The table lists distance to the site's neighbours and change in volume per atom for 10 point defects in crystals that contain tantalum. We compute all values with PBE in VASP.

```json
[
  {"crystal": "TaWMoN3", "crystal structure": "R3", "defect": "Nb-doped, +0.75% biaxial strain in the (0001) plane, cell of 24 atoms", "mean distance to neighbours (Å)": 2.2290, "change in volume (%)": 0.096},
  {"crystal": "Ta2Nb3CN4", "crystal structure": "P3m1", "defect": "Si-doped, cell of 40 atoms", "mean distance to neighbours (Å)": 2.3783, "change in volume (%)": 2.498},
  {"crystal": "Ta3Nb3Ru2C4", "crystal structure": "P-3m1", "defect": "16.7% Ge", "mean distance to neighbours (Å)": 2.9760, "change in volume (%)": 0.480},
  {"crystal": "LaTi2TaO8", "crystal structure": "I-4m2", "defect": "Sb-doped, cell of 36 atoms", "mean distance to neighbours (Å)": 1.9852, "change in volume (%)": 1.998},
  {"crystal": "TaAs", "crystal structure": "WC type", "defect": "5.56% C, +1.5% biaxial strain in the (0001) plane", "mean distance to neighbours (Å)": 2.4244, "change in volume (%)": -1.141},
  {"crystal": "TaW5N6", "crystal structure": "P3m1", "defect": "5.56% O", "mean distance to neighbours (Å)": 2.1817, "change in volume (%)": -0.063},
  {"crystal": "Ta5Ge3", "crystal structure": "I4/mcm", "defect": "8.33% As", "mean distance to neighbours (Å)": 2.8133, "change in volume (%)": -0.071},
  {"crystal": "TaNb5N6", "crystal structure": "Pmm2", "defect": "20% Hf", "mean distance to neighbours (Å)": 2.2747, "change in volume (%)": 1.372},
  {"crystal": "TaNbP2", "crystal structure": "Imm2", "defect": "16.7% Ge", "mean distance to neighbours (Å)": 2.6230, "change in volume (%)": 2.095},
  {"crystal": "Ta3Nb3As2P4", "crystal structure": "Cm", "defect": "16.7% Hf", "mean distance to neighbours (Å)": 2.6104, "change in volume (%)": 1.033}
]
```

The distance to the site's neighbours is largest for Ta3Nb3Ru2C4 with 16.7% Ge (2.9760 Å) and smallest for Sb-doped LaTi2TaO8 (1.9852 Å). We find no clear link between the distance to the site's neighbours and the change in volume per atom for these crystals. The 4 crystals that contain nitrogen have a mean distance to the site's neighbours of 2.2659 Å. The others average 2.5720 Å.